Crystals of space group P-6m2 compared by density, volume per atom and formation energy

For 9 crystals of space group P-6m2, the density, volume per atom and formation energy were calculated in VASP at the optB86b-vdW level and are listed below.

| crystal | density (g/cm³) | volume per atom (Å³) | formation energy (eV/atom) |
|---|---|---|---|
| W3Mo2C5 | 12.795 | 10.43 | -0.23 |
| ScBN2 | 3.178 | 10.94 | -0.06 |
| AlBN2 | 2.459 | 11.11 | -0.57 |
| ZnSiN2 | 4.312 | 11.69 | 0.28 |
| BSbN2 | 5.481 | 12.16 | 1.44 |
| MnFeNi2Ge2 | 8.470 | 12.20 | -0.19 |
| ZnGeN2 | 5.206 | 13.24 | 0.60 |
| In2Ni3Cu | 8.201 | 15.84 | -0.04 |
| NbWS4 | 6.006 | 18.66 | -1.07 |

The highest formation energy in the table belongs to BSbN2 (1.44 eV/atom), the lowest to NbWS4 (-1.07 eV/atom). Formation energy and density do not appear to be related in any clear way here. Of the crystals in the table, 5 contain nitrogen. Their mean formation energy is 0.34 eV/atom, compared with -0.38 eV/atom for the remainder.